### Crystals that contain oxygen: net spin moment per atom and band gap

For this exercise I calculated the net spin moment per atom and band gap of 8 crystals that contain oxygen with r2SCAN+rVV10, running the unnamed code, and collected the results in the table below. The crystal structures come from an earlier relaxation with PBEsol. The formula alone fixes the mean atomic mass, so this column does not depend on the calculations.

| crystal | structure | net moment per atom (μB) | band gap (eV) | mean atomic mass (u) |
|---|---|---|---|---|
| NbVMn2O7 | Cm | 0.9 | 0.68 | 33.25 |
| TiNbO4 | I-4m2 | 0.1 | 0.00 | 34.13 |
| TiVMo2O8 | P-1 | 0.4 | 0.00 | 34.89 |
| Nb2Mn2O7 | C2/m | 0.9 | 1.47 | 37.06 |
| Sr2MnGeO6 | P-3m1 | 0.3 | 2.42 | 39.88 |
| Ca3ZrOsO7 | I4mm | 0.2 | 0.00 | 42.81 |
| Sr3ZrOsO7 | I4mm | 0.2 | 0.00 | 54.69 |
| Ba3ZrOsO7 | I4mm | 0.2 | 0.00 | 67.12 |

A mean net spin moment per atom of 0.7 μB holds for the 3 crystals that contain manganese, and one of 0.2 μB for all others. A larger band gap tends to come with a larger net spin moment per atom here, although the pattern is not strict. Not every pair fits. The net spin moment per atom of Sr2MnGeO6 is smaller than that of NbVMn2O7 (0.3 μB against 0.9 μB), although the band gap of Sr2MnGeO6 is larger (2.42 eV against 0.68 eV).